## Calculated minimum direct gaps of crystals that contain phosphorus

Here we look at 11 crystals that contain phosphorus. Their minimum direct gaps were calculated with PBE+D3, using CP2K, and are collected in the table. The structures were not relaxed with the same method: that step was done earlier with PBEsol. Keep in mind that the mean atomic mass needs no calculation of this kind, since the formula alone fixes it.

| crystal | structure | minimum direct gap (eV) | mean atomic mass (u) |
|---|---|---|---|
| In5As2P3 | I-4m2 | 0.2 | 82 |
| Ga5As2P3 | I-4m2 | 1.2 | 59 |
| Al3GaIn3P7 | R3m | 1.0 | 51 |
| GaP | zinc blende | 1.9 | 50 |
| AlGa7P8 | P-4m2 | 1.6 | 48 |
| AlGa2P3 | P3m1 | 1.5 | 43 |
| Al2Ga3P5 | R3m | 1.9 | 42 |
| Al5As2P3 | I-4m2 | 1.6 | 38 |
| Al4InP5 | R3m | 2.0 | 38 |
| Na3PS4 | I-43m | 2.2 | 29 |
| Si2P2O | Cmc2_1 | 1.6 | 27 |

Crystals with a higher mean atomic mass mostly have a smaller minimum direct gap. Check GaP and Al5As2P3 for yourself. GaP has the higher mean atomic mass (50 u, against 38 u for Al5As2P3), yet its minimum direct gap (1.9 eV) is larger than that of Al5As2P3 (1.6 eV). Going down the group, the minimum direct gap falls at each step: Al5As2P3 1.6 eV, Ga5As2P3 1.2 eV, In5As2P3 0.2 eV.